# Density and Debye temperature of crystals that contain scandium

Here we collect 17 crystals that contain scandium. For each, the density and Debye temperature were calculated with PBEsol, using VASP 6.6.1.

| crystal | density (g/cm³) | elastic Debye temperature (K) |
|---|---|---|
| Sc3TiN4 (Pm-3m) | 4.7 | 930.3 |
| YSc2N3 (P-3m1) | 5.0 | 771.4 |
| ScAl2Ga3N6 (P-4m2) | 4.7 | 601.6 |
| Sc2AlGaN4 (Cm) | 5.0 | 800.8 |
| ScCd (CsCl type) | 6.2 | 292.2 |
| LaScAl4 (F-43m) | 4.0 | 403.1 |
| ScAl3 (Cu3Au type) | 3.1 | 622.0 |
| Sc3InN4 (P4/mmm) | 5.5 | 733.8 |
| ScGaIn2N4 (R-3m) | 7.3 | 561.0 |
| ScGa2In3N6 (C2/m) | 7.5 | 550.6 |
| Y3ScAg4 (Im-3m) | 7.0 | 243.5 |
| MgScSe2I (I-4m2) | 4.1 | 191.4 |
| ScZr3N4 (Pm-3m) | 6.7 | 726.9 |
| Sc4AgRh3 (Im-3m) | 7.3 | 285.1 |
| NaScF4 (R-3m) | 3.3 | 463.4 |
| Sc3AlN4 (Pm-3m) | 4.3 | 941.2 |
| Sc2AlNi3 (P-3m1) | 5.8 | 421.1 |

For the density, the two extremes are ScGa2In3N6, at 7.5 g/cm³, and ScAl3, at 3.1 g/cm³. The Debye temperature does not follow the density in any clear way across this table. The 3 crystals that contain indium have a mean density of 6.8 g/cm³, while the others have a mean of 5.1 g/cm³.